Listed below are 15 crystals of space group I-42m that contain arsenic with their lattice parameter a, formation energy and density, all calculated in UPET 0.3.1 with PET-OMat-S. Calculations of this kind do not show whether all of these crystals can be made, and some exist only on paper.

\begin{tabular}{lrrr}
\hline
crystal & a (Å) & formation energy (eV/atom) & density (g/cm³) \\
\hline
Au3AsSe4 & 5.9805 & 0.035 & 7.69 \\
AlFe6AsN2 & 5.2468 & -0.180 & 7.24 \\
Ag3AsSe4 & 6.0544 & -0.077 & 5.51 \\
Cu3AsSe4 & 5.6262 & -0.153 & 5.46 \\
In2SbAs & 6.4156 & -0.162 & 5.37 \\
In2CdSiAs4 & 6.0872 & -0.169 & 5.11 \\
In4SbAsP2 & 6.1768 & -0.175 & 5.03 \\
Na4Zn3HgAs4 & 6.0482 & -0.336 & 4.98 \\
Ga2CdSiAs4 & 5.8628 & -0.213 & 4.94 \\
Ga4As3P & 5.6918 & -0.350 & 4.82 \\
AlGa2InAs4 & 5.8549 & -0.335 & 4.80 \\
Al2GaAsN4 & 4.5879 & -0.485 & 4.36 \\
BeAl2SiAs4 & 5.5477 & -0.324 & 3.78 \\
B4AsP3 & 4.6146 & -0.311 & 3.57 \\
Al4As3P & 5.6747 & -0.515 & 3.31 \\
\hline
\end{tabular}

- Au3AsSe4 has the highest formation energy in the table (0.035 eV/atom). The lowest belongs to Al4As3P (-0.515 eV/atom).
- A higher formation energy mostly goes with a higher density.
- B4AsP3 runs against this: its formation energy is higher than that of Ga4As3P (-0.311 eV/atom against -0.350 eV/atom), yet its density is lower (3.57 g/cm³ against 4.82 g/cm³).
- A further exception: In2SbAs has a higher formation energy than AlFe6AsN2 (-0.162 eV/atom against -0.180 eV/atom), while the density of In2SbAs (5.37 g/cm³) is lower than that of AlFe6AsN2 (7.24 g/cm³).
- The series Cu3AsSe4 -0.153 eV/atom, Ag3AsSe4 -0.077 eV/atom, Au3AsSe4 0.035 eV/atom changes a single element down its group, and the formation energy increases throughout.
- The 3 crystals that contain selenium have a mean formation energy of -0.065 eV/atom. The others average -0.296 eV/atom.